# Formation energy and mean nearest-neighbour distance of crystals of space group P3m1

Below you'll find formation energy and mean nearest-neighbour distance for 8 crystals of space group P3m1. These are calculated values. I used the unnamed code with r2SCAN+D3(BJ)-ATM.

<table>
<tr><th>crystal</th><th>formation energy (eV/atom)</th><th>mean nearest-neighbour distance (Å)</th></tr>
<tr><td>YAgTeO</td><td>-1.51</td><td>2.3808</td></tr>
<tr><td>InBPN</td><td>-0.26</td><td>1.8162</td></tr>
<tr><td>TaSiC2</td><td>-0.11</td><td>1.9563</td></tr>
<tr><td>In3Sb2As</td><td>-0.23</td><td>2.7389</td></tr>
<tr><td>B3Sb2As</td><td>0.23</td><td>2.1675</td></tr>
<tr><td>LaAgSeO</td><td>-1.83</td><td>2.4582</td></tr>
<tr><td>AlGa3P2N2</td><td>-0.41</td><td>2.0447</td></tr>
<tr><td>AlCuO2</td><td>-1.81</td><td>1.8135</td></tr>
</table>

Mean nearest-neighbour distance and formation energy don't seem related here. Neither one tells you much about the other.